**Table of formation energy, mean nearest-neighbour distance and density for crystals that contain silicon**

The formation energy, mean nearest-neighbour distance and density of 11 crystals that contain silicon were calculated with SevenNet-l3i5, using SevenNet, and are collected in the table. The mean atomic mass column is obtained from the formula, not from the calculations.

```
crystal     structure  formation energy (eV/atom)  mean nearest-neighbour distance (Å)  mean atomic mass (u)  density (g/cm³)
CeIr2Si2       I4/mmm                       -1.04                               2.5734                   116           11.325
RuSi        CsCl type                       -0.64                               2.5459                    65            8.442
RuSi          WC type                       -0.57                               2.4667                    65            7.989
CoNi2IrSi4         Pm                       -0.58                               2.3092                    60            7.835
SiSn3           I-42d                        0.19                               2.8560                    96            6.303
ZrTi6TaSi8       Pmm2                       -0.51                               2.6156                    49            5.287
SiGe3Sn4         P3m1                        0.05                               2.6002                    90            5.198
Cu3Si4O12        Im-3                       -1.71                               1.8146                    26            5.070
ZrSi3O8          Cmmm                       -2.06                               1.7637                    25            4.339
SiGe               Pm                        0.00                               2.3964                    50            3.816
Si3GeO8          P312                       -2.49                               1.6358                    24            2.362
```

Crystals with a larger mean nearest-neighbour distance mostly have a higher formation energy as well. The tendency does not hold for CeIr2Si2 and SiGe. Although CeIr2Si2 has the larger mean nearest-neighbour distance of the two (2.5734 Å, 2.3964 Å), its formation energy of -1.04 eV/atom is lower than the 0.00 eV/atom of SiGe. Averaged over the 3 crystals that contain oxygen, the formation energy is -2.09 eV/atom, against -0.39 eV/atom for the rest. Of all the entries, SiSn3 has the highest formation energy, at 0.19 eV/atom. The lowest is that of Si3GeO8, at -2.49 eV/atom. A similar mean nearest-neighbour distance need not mean a similar formation energy: CeIr2Si2 and SiGe3Sn4 have mean nearest-neighbour distances of 2.5734 Å and 2.6002 Å but formation energies of -1.04 eV/atom and 0.05 eV/atom.